## Computed density, lattice parameter b and lattice parameter a of crystals of space group Pbam that contain oxygen

The table holds calculated density, lattice parameter b and lattice parameter a. It covers 7 crystals of space group Pbam that contain oxygen. The method is MACE-MPA-0, and the program is MACE. Unlike the other columns, the mean atomic mass needs no calculation. It is fixed by the formula.

| crystal | density (g/cm³) | mean atomic mass (u) | b (Å) | a (Å) |
|---|---|---|---|---|
| Cu2SnO4 | 6.4 | 44 | 10.0600 | 5.03 |
| Zn2SnO4 | 6.1 | 45 | 9.7517 | 5.26 |
| Ca2Cr2O5 | 4.0 | 29 | 10.0829 | 5.46 |
| Cd2SiO4 | 6.7 | 45 | 9.7895 | 5.51 |
| KCO2 | 2.3 | 21 | 11.1118 | 6.19 |
| Ba2SnO4 | 6.1 | 65 | 10.5889 | 6.58 |
| Ba2PbO4 | 7.0 | 78 | 10.7974 | 6.58 |

Crystals with a larger lattice parameter a mostly have a larger lattice parameter b as well. Compare Ba2SnO4 with KCO2. The lattice parameter a of Ba2SnO4, 6.58 Å, is larger than the 6.19 Å of KCO2. The lattice parameter b of Ba2SnO4, 10.5889 Å, is smaller than the 11.1118 Å of KCO2. This goes against the tendency.